Point defects in crystals that contain aluminium and their calculated maximum atomic spin moment and maximum gap near the Fermi level

The following table holds calculated values. It gives the maximum atomic spin moment and maximum gap near the Fermi level for 13 point defects in crystals that contain aluminium. The calculations used PBE in CP2K. Before these calculations, the structures were relaxed with another method. That method was PBEsol.

```
crystal     crystal structure                                                                       defect  max. spin moment of an atom (μB)  max. gap near the Fermi level (eV)
LiAlO2                   R-3m  F interstitial, −0.75% biaxial strain in the (0001) plane, cell of 29 atoms                              0.49                                4.61
LaYAl2O6                  R32                                                 Al vacancy, cell of 39 atoms                              0.46                                4.58
Al3GaO6                    R3                                   Al vacancy (site 1 of 3), cell of 39 atoms                              0.46                                4.36
AlTlF4                 P4/mmm                                                                      6.25% O                              0.69                                3.21
AlN                  wurtzite                                                   Sn-doped, cell of 36 atoms                              0.46                                3.05
NbAlO4                   Pnc2                                          Nb-on-Al antisite, cell of 48 atoms                              0.89                                2.76
Al2GaInO6                  R3                                   Al vacancy (site 2 of 2), cell of 39 atoms                              0.46                                2.72
ScAlO3                    R3c                                                                       25% Pb                              0.48                                2.21
AlGaO3                     Cm                                                                      16.7% N                              0.93                                1.96
AlH6ClO4                 C2/c                                            Cu interstitial, cell of 49 atoms                              0.74                                1.66
YAl4GaN6                   Cm                                             N interstitial, cell of 37 atoms                              0.61                                0.95
Al2Ga4As5P               P3m1                                                   Ti-doped, cell of 36 atoms                              0.96                                0.46
AlGaCu2O4               P-3m1                                                   Mn-doped, cell of 32 atoms                              4.05                                0.23
```

Crystals with a larger maximum atomic spin moment mostly have a smaller maximum gap near the Fermi level. The F interstitial in LiAlO2 and Sn-doped AlN form an exception. The F interstitial in LiAlO2 has the larger maximum atomic spin moment of the two, with 0.49 μB against 0.46 μB. Its maximum gap near the Fermi level, however, is larger, with 4.61 eV against 3.05 eV. AlTlF4 with 6.25% O and the Al vacancy in Al2GaInO6 form another exception. AlTlF4 with 6.25% O has the larger maximum atomic spin moment, at 0.69 μB against 0.46 μB. Yet its maximum gap near the Fermi level is larger, at 3.21 eV against 2.72 eV.